A comparison of Poisson's ratio and elastic constant C44 among crystals that contain carbon

Here we give the Poisson's ratio and elastic constant C44 for 15 crystals that contain carbon. These are calculated values, obtained with r2SCAN in the unnamed code.

| crystal | structure | Poisson's ratio | C44 (GPa) |
|---|---|---|---|
| Gd2C | R-3m | 0.2702 | 14 |
| HfSiC2 | P3m1 | 0.3521 | 21 |
| Mg3InC | Pm-3m | 0.2352 | 44 |
| Zr2InC | P6_3/mmc | 0.2129 | 81 |
| LuB2C2 | P4/mbm | 0.2242 | 89 |
| Zr2SnC | P6_3/mmc | 0.2329 | 96 |
| TiMoC | I4_1md | 0.3378 | 98 |
| Ti3CdC | Pm-3m | 0.2141 | 98 |
| Ta2NbVC2 | P3m1 | 0.2780 | 105 |
| VMoC | I-4m2 | 0.2718 | 109 |
| WMoC | R3m | 0.3102 | 110 |
| HfVWC2 | R3m | 0.2405 | 145 |
| WMoC | P3m1 | 0.2782 | 154 |
| Ta2NbC3 | I4/mmm | 0.2093 | 192 |
| Si3SnC4 | P-43m | 0.1858 | 203 |

Set against the Poisson's ratio, the elastic constant C44 of these crystals shows no evident trend. Gd2C and VMoC have nearly the same Poisson's ratio (0.2702 and 0.2718), but their elastic constant C44 differs clearly: 14 GPa against 109 GPa.